Overview of shear modulus, mean nearest-neighbour distance, maximum zone-centre phonon frequency without LO shift and density in crystals of space group Cm that contain silver

Below are the shear modulus, mean nearest-neighbour distance, maximum zone-centre phonon frequency without LO shift and density of 9 crystals of space group Cm that contain silver. All values come from SevenNet-0 calculations run in SevenNet.

```json
[
  {"crystal": "K4AgAuBiSb", "shear modulus (GPa)": 6.2, "mean nearest-neighbour distance (Å)": 3.1748, "max. phonon at Γ, no LO shift (cm⁻¹)": 169.6, "density (g/cm³)": 4.63},
  {"crystal": "CuAgSi4Sb6", "shear modulus (GPa)": 9.9, "mean nearest-neighbour distance (Å)": 2.6087, "max. phonon at Γ, no LO shift (cm⁻¹)": 318.5, "density (g/cm³)": 5.02},
  {"crystal": "Al2CuAg", "shear modulus (GPa)": 18.0, "mean nearest-neighbour distance (Å)": 2.6086, "max. phonon at Γ, no LO shift (cm⁻¹)": 308.3, "density (g/cm³)": 6.16},
  {"crystal": "NiCu2Ag", "shear modulus (GPa)": 31.0, "mean nearest-neighbour distance (Å)": 2.5281, "max. phonon at Γ, no LO shift (cm⁻¹)": 241.4, "density (g/cm³)": 9.29},
  {"crystal": "Al5Cu4Ag", "shear modulus (GPa)": 22.2, "mean nearest-neighbour distance (Å)": 2.4895, "max. phonon at Γ, no LO shift (cm⁻¹)": 352.6, "density (g/cm³)": 5.58},
  {"crystal": "ZnGaAgSe3", "shear modulus (GPa)": 14.3, "mean nearest-neighbour distance (Å)": 2.4771, "max. phonon at Γ, no LO shift (cm⁻¹)": 231.6, "density (g/cm³)": 5.28},
  {"crystal": "Al3Co2Ag", "shear modulus (GPa)": 45.6, "mean nearest-neighbour distance (Å)": 2.4561, "max. phonon at Γ, no LO shift (cm⁻¹)": 378.8, "density (g/cm³)": 6.23},
  {"crystal": "CuAgSi4As6", "shear modulus (GPa)": 14.7, "mean nearest-neighbour distance (Å)": 2.4144, "max. phonon at Γ, no LO shift (cm⁻¹)": 339.9, "density (g/cm³)": 4.61},
  {"crystal": "Li7AgO4", "shear modulus (GPa)": 36.7, "mean nearest-neighbour distance (Å)": 1.9922, "max. phonon at Γ, no LO shift (cm⁻¹)": 606.9, "density (g/cm³)": 3.15}
]
```

The shear modulus ranges from 6.2 GPa for K4AgAuBiSb to 45.6 GPa for Al3Co2Ag. As a rule, the maximum zone-centre phonon frequency without LO shift rises as the shear modulus rises, although individual crystals deviate. Compare NiCu2Ag and CuAgSi4As6: the shear modulus is 31.0 GPa for NiCu2Ag and 14.7 GPa for CuAgSi4As6, so NiCu2Ag has the higher shear modulus. Its maximum zone-centre phonon frequency without LO shift is nevertheless lower, at 241.4 cm⁻¹ against 339.9 cm⁻¹. These calculations do not establish that every crystal listed can be made. Some are known only on paper.